Calculated volume per atom and shear modulus of crystals of three elements

We begin with a table of 17 crystals of three elements and their volume per atom and shear modulus. The values come from calculations with MACE-MPA-0, carried out in MACE.

| crystal | structure | volume per atom (Å³) | shear modulus (GPa) |
|---|---|---|---|
| MgZn2S3 | P3m1 | 21.23 | 25.55 |
| Y2Sc5N7 | Immm | 12.54 | 145.18 |
| ZrGe3O8 | Cmmm | 10.60 | 103.96 |
| Pb4Te3S | Pm-3m | 33.72 | 19.94 |
| Fe3Cu3Sb2 | P-4m2 | 14.23 | 46.16 |
| YSc3N | Pm-3m | 19.83 | 36.50 |
| InB5N6 | Cm | 8.18 | 110.92 |
| Si5Ge2C3 | R3m | 14.81 | 41.68 |
| Al3InO6 | R32 | 9.75 | 107.68 |
| Ti4NbN5 | I4/mmm | 9.85 | 146.35 |
| Al4As3P | Cm | 22.66 | 37.10 |
| Zr6CO | P312 | 18.67 | 49.47 |
| Sr3Ni2O5 | Immm | 14.50 | 48.55 |
| ZrCrCu6 | Pmm2 | 13.73 | 41.18 |
| Ta2MnFe | P4/mmm | 14.27 | 99.82 |
| CoNiRu2 | Pmmm | 12.43 | 132.05 |
| BPS4 | I-4 | 19.49 | 21.78 |

The shear modulus ranges from 19.94 GPa for Pb4Te3S to 146.35 GPa for Ti4NbN5. Crystals with a higher shear modulus tend to have a smaller volume per atom. The tendency is not without exceptions. Compare Zr6CO with ZrCrCu6: the shear modulus of Zr6CO, 49.47 GPa, is higher than the 41.18 GPa of ZrCrCu6, and yet the volume per atom of Zr6CO, 18.67 Å³, is larger than that of ZrCrCu6, 13.73 Å³. On average, the shear modulus is 22.42 GPa for the 3 crystals that contain sulfur and 81.90 GPa for the rest.